We calculated transverse speed of sound, bulk modulus, volume per atom and Poisson's ratio for 12 crystals that contain scandium. All values come from PBEsol calculations carried out in the unnamed plane-wave code.

| crystal | structure | transverse speed of sound (km/s) | bulk modulus (GPa) | volume per atom (Å³) | Poisson's ratio |
|---|---|---|---|---|---|
| ScAlN2 | P-4m2 | 4.152 | 168.97 | 12.3 | 0.345 |
| ScAg | CsCl type | 2.218 | 92.50 | 19.3 | 0.344 |
| Sc2FeGe2Sn4 | I4/mmm | 2.131 | 82.21 | 20.8 | 0.333 |
| ScGaIn2O6 | P-6m2 | 3.343 | 174.58 | 12.1 | 0.329 |
| Sc3Ga4InO12 | C2/m | 3.848 | 188.03 | 11.1 | 0.314 |
| YSc3Pt4Bi4 | P-43m | 2.049 | 107.28 | 22.9 | 0.310 |
| Ca2ScBiO6 | R-3 | 3.524 | 125.32 | 13.1 | 0.272 |
| Sc4GaInN6 | Pm | 4.589 | 204.71 | 11.1 | 0.259 |
| Sc6Al2O | Fm-3m | 3.966 | 84.32 | 18.6 | 0.240 |
| Sc2InN3 | Immm | 4.663 | 199.99 | 11.6 | 0.237 |
| Sc3AlN4 | R-3m | 6.037 | 221.80 | 10.4 | 0.212 |
| ScTiN2 | P4/mmm | 6.207 | 253.74 | 10.1 | 0.199 |

There is a general tendency for a larger volume per atom to go with a lower bulk modulus. The tendency does not hold for YSc3Pt4Bi4 and Sc6Al2O. Although the volume per atom of YSc3Pt4Bi4 is larger (22.9 Å³ compared with 18.6 Å³), its bulk modulus of 107.28 GPa is higher than the 84.32 GPa of Sc6Al2O. In volume per atom, the table spans from ScTiN2, at 10.1 Å³, up to YSc3Pt4Bi4, at 22.9 Å³.